For 6 films with (110) faces, the ionisation energy, electron affinity and minimum direct gap were calculated with vdW-DF2. The program used was SIESTA. The table below shows the results. All structures had first been relaxed with PBEsol. The properties were then calculated with another method.

| crystal | crystal structure | film | ionisation energy (eV) | electron affinity (eV) | minimum direct gap (eV) |
|---|---|---|---|---|---|
| PbTe(110) | rock salt | 4.6 Å | 4.739 | 3.7 | 1.2 |
| Sn(110) | Ia-3 | 5.6 Å, H-capped | 4.998 | 4.1 | 0.9 |
| InP(110) | zinc blende | 4.2 Å | 5.492 | 3.7 | 2.0 |
| GaInP2(110) | I-42d | 4.0 Å | 5.625 | 3.8 | 2.1 |
| GaAgSe2(110) | I-42d | 6.3 Å | 5.988 | 4.5 | 1.6 |
| In2Ge2O7(110) | C2/m | 5.2 Å | 7.565 | 6.2 | 1.5 |

When the crystals are compared by ionisation energy, those with a higher ionisation energy mostly also have a larger electron affinity. The tendency does not hold for InP(110) and Sn(110). For InP(110), the ionisation energy is 5.492 eV and the electron affinity is 3.7 eV. For Sn(110), they are 4.998 eV and 4.1 eV. So InP(110) has the higher ionisation energy but the smaller electron affinity.